# Density of states near the Fermi level, defect formation energy and maximum shift of a host atom of point defects in crystals that contain aluminium

The table below lists the density of states near the Fermi level, defect formation energy and maximum shift of a host atom of 7 point defects in crystals that contain aluminium, as calculated with r2SCAN+D3(BJ)-ATM in the unnamed plane-wave code.

| crystal | crystal structure | defect | DOS within 0.4 eV of the Fermi level (states/eV per atom) | defect formation energy (eV) | max. shift of a host atom (Å) |
|---|---|---|---|---|---|
| La2Al2I | P6_3/mmc | I vacancy, cell of 39 atoms | 0.480 | 4.5 | 0.106 |
| ThAl2Au2 | P4/nmm | Au-on-Th antisite, cell of 30 atoms | 0.401 | 4.1 | 0.114 |
| TiTaAlC | P6_3mc | Ti vacancy, cell of 31 atoms | 0.334 | 5.2 | 0.076 |
| AlAg | R-3m | Ag vacancy, cell of 31 atoms | 0.307 | 0.7 | 0.048 |
| ZrAl3 | I4/mmm | C interstitial, cell of 41 atoms | 0.260 | 1.4 | 0.157 |
| AlCu3 | Fm-3m | Al-on-Cu antisite (next to 8 Cu), cell of 32 atoms | 0.259 | -0.6 | 0.033 |
| Al8Mo3 | C2/m | Mo vacancy (12-fold site), cell of 32 atoms | 0.209 | 1.1 | 0.148 |

A higher defect formation energy tends to go with a higher density of states near the Fermi level in this table. This does not hold for the Ti vacancy in TiTaAlC and the I vacancy in La2Al2I. The defect formation energy of the Ti vacancy in TiTaAlC is higher (5.2 eV against 4.5 eV), but its density of states near the Fermi level is lower (0.334 states/eV per atom against 0.480 states/eV per atom). The lowest density of states near the Fermi level is obtained for the Mo vacancy in Al8Mo3, with 0.209 states/eV per atom, and the highest for the I vacancy in La2Al2I, with 0.480 states/eV per atom. For the defect energies, neutral defects were assumed, and atoms were taken as exchanged with the pure elements.